We calculated the bulk modulus and shear modulus of 13 crystals of three elements with rev-vdW-DF2, running the calculations in VASP 6.6.1. The table gathers the results. Note the difference in origin: the mean atomic mass follows from the formula, not from the calculations.

| crystal | bulk modulus (GPa) | shear modulus (GPa) | mean atomic mass (u) |
|---|---|---|---|
| TiPbBr6 (P312) | 11.31 | 4.4 | 91.81 |
| Be2BrCl3 (Cm) | 12.73 | 7.6 | 34.05 |
| Sb2Te3Se2 (Cm) | 13.96 | 8.4 | 112.04 |
| Mg3ZnI8 (P-3m1) | 18.29 | 10.2 | 96.12 |
| Mg3ICl5 (P31m) | 19.09 | 10.5 | 41.90 |
| MgPbO2 (P4mm) | 32.60 | 15.1 | 65.88 |
| LaTeCl (P6_3mc) | 42.88 | 16.8 | 100.65 |
| Ge2SeS (Pmn2_1) | 28.96 | 20.1 | 64.07 |
| Pb3Te2Se (P-3m1) | 44.23 | 26.2 | 159.30 |
| P2Te2Se (R-3m) | 40.86 | 26.9 | 79.22 |
| FeH2O2 (P-3m1) | 57.69 | 31.1 | 17.97 |
| W3Se5S (Cm) | 51.05 | 36.0 | 108.71 |
| WSeS (R3m) | 55.14 | 38.5 | 98.29 |

In this table, bulk modulus and shear modulus tend to move in the same direction, with a higher bulk modulus in most cases pairing with a higher shear modulus. The trend breaks for MgPbO2 and Ge2SeS: MgPbO2 has a higher bulk modulus (32.60 GPa, against 28.96 GPa for Ge2SeS), but the shear modulus of MgPbO2 is lower, at 15.1 GPa against 20.1 GPa. Averaged over the 3 crystals that contain sulfur, the shear modulus is 31.5 GPa, compared with 15.7 GPa for the remaining crystals.